Here are 16 point defects in crystals that contain iridium. The columns show density of states near the Fermi level, change in volume per atom and distance to the site's neighbours. These are calculated values. The method is PBE, and the program is Quantum ESPRESSO.

| crystal | crystal structure | defect | DOS within 0.4 eV of the Fermi level (states/eV per atom) | change in volume (%) | mean distance to neighbours (Å) |
|---|---|---|---|---|---|
| Al3Ir | P6_3/mmc | 4.17% Zn | 0.20 | -0.03 | 2.54 |
| PtIrSiGe | Pm | 25% Al | 0.24 | 0.67 | 2.66 |
| ZnIr2Si2 | P-3m1 | 25% Ge | 0.34 | 0.77 | 2.49 |
| Na2IrO3 | C2/m | 25% Bi | 0.38 | 5.14 | 2.27 |
| Al8Cu3Ir | C222 | 12.5% Zn | 0.38 | -0.22 | 2.96 |
| Ni5Pt2IrSi4 | P3m1 | 20% Ag | 0.39 | 4.01 | 2.75 |
| TiIrO4 | Cmmm | N-doped, cell of 24 atoms | 0.41 | 0.40 | 1.95 |
| Ir3WO8 | Immm | Bi-doped, cell of 24 atoms | 0.42 | 4.65 | 2.24 |
| KIr4O8 | I4/m | 12.5% F | 0.46 | -0.02 | 2.29 |
| IrO2 | P4_2/mnm | P-doped, cell of 24 atoms | 0.48 | 4.20 | 2.12 |
| LaNiIrAs2 | P4/nmm | Cu-doped, cell of 30 atoms | 0.50 | 0.53 | 2.54 |
| LaIr2 | cubic Laves | 25% Cu | 0.73 | -2.20 | 2.66 |
| ScIr2 | cubic Laves | 6.25% Pt | 0.77 | 0.24 | 2.64 |
| Co8Ni3Ir3 | P3m1 | 12.5% Fe | 1.21 | 0.64 | 2.57 |
| NiIr11 | P-6m2 | 9.09% Cu | 1.26 | -1.13 | 2.70 |
| Ti3Ir | Pm-3n | Hg-doped, cell of 32 atoms | 1.29 | 1.36 | 2.89 |

The distance to the site's neighbours and the density of states near the Fermi level show no clear relation in this table. Hg-doped Ti3Ir has the highest density of states near the Fermi level in the table, at 1.29 states/eV per atom. Al3Ir with 4.17% Zn has the lowest, at 0.20 states/eV per atom.